## Calculated distance to the site's neighbours, change in volume per atom and substitution energy of nickel-doped crystals that contain germanium

The table covers 6 nickel-doped crystals that contain germanium. Its columns give the distance to the site's neighbours, change in volume per atom and substitution energy, as calculated with PBEsol in VASP.

```
crystal     crystal structure                      defect  mean distance to neighbours (Å)  change in volume (%)  substitution energy (eV)
ZnCu2GeTe4              I-42m  Ni-doped, cell of 32 atoms                           2.4495                  -0.6                       0.2
Co8Si7Ge                   R3  Ni-doped, cell of 32 atoms                           2.5315                   0.3                       0.2
Co4Si3Ge                   R3  Ni-doped, cell of 32 atoms                           2.5460                   0.2                       0.1
YCo2Ge2                I4/mmm  Ni-doped, cell of 25 atoms                           2.3228                   0.3                       0.0
Ti4Si3Ge                 Fmmm  Ni-doped, cell of 32 atoms                           2.6831                  -1.5                      -0.4
PdIrGe                 P4/nmm  Ni-doped, cell of 24 atoms                           2.6806                  -1.7                      -0.9
```

The distance to the site's neighbours and the change in volume per atom tend to move in opposite directions. A larger distance to the site's neighbours usually goes with a smaller change in volume per atom. Ni-doped Co8Si7Ge goes against this tendency when set beside Ni-doped ZnCu2GeTe4. Its distance to the site's neighbours is larger (2.5315 Å against 2.4495 Å). Its change in volume per atom is larger (0.3 % against -0.6 %). The 3 crystals that contain cobalt have a mean change in volume per atom of 0.3 %. The others have a mean of -1.3 %.